What we had here were 7 point defects in crystals that contain sulfur, and for each of them we calculated the outward shift of the neighbours and maximum shift of a host atom with Stillinger-Weber, using LAMMPS 22 Jul 2025.

```
crystal     crystal structure                                            defect  mean outward shift of neighbours (Å)  max. shift of a host atom (Å)
Zn5TeSeS3                Imm2        Zn vacancy (site 2 of 5), cell of 29 atoms                                -0.282                          0.315
Zn5CdTe3S3               P3m1  Te-on-S antisite (site 3 of 3), cell of 36 atoms                                 0.208                          0.230
Zn4Te2SeS                  Cm                Te-on-S antisite, cell of 32 atoms                                 0.204                          0.207
Zn2SeS                  P-4m2                Zn-on-S antisite, cell of 32 atoms                                 0.132                          0.133
Zn2Cd2SeS3                 Pm         S vacancy (site 3 of 3), cell of 31 atoms                                -0.036                          0.107
Zn3SeS2                   R3m                S-on-Se antisite, cell of 24 atoms                                -0.067                          0.084
ZnCd5Se3S3               P3m1  S-on-Se antisite (site 3 of 3), cell of 36 atoms                                -0.059                          0.065
```

The maximum shifts of a host atom and outward shifts of the neighbours in the table did not line up in any clear way. The Zn vacancy in Zn5TeSeS3 stood out with the largest maximum shift of a host atom of the set, 0.315 Å, and the S-on-Se antisite in ZnCd5Se3S3 with the smallest maximum shift of a host atom, 0.065 Å. Among the 3 crystals that contain tellurium, the average maximum shift of a host atom was 0.251 Å, against 0.097 Å among all the others.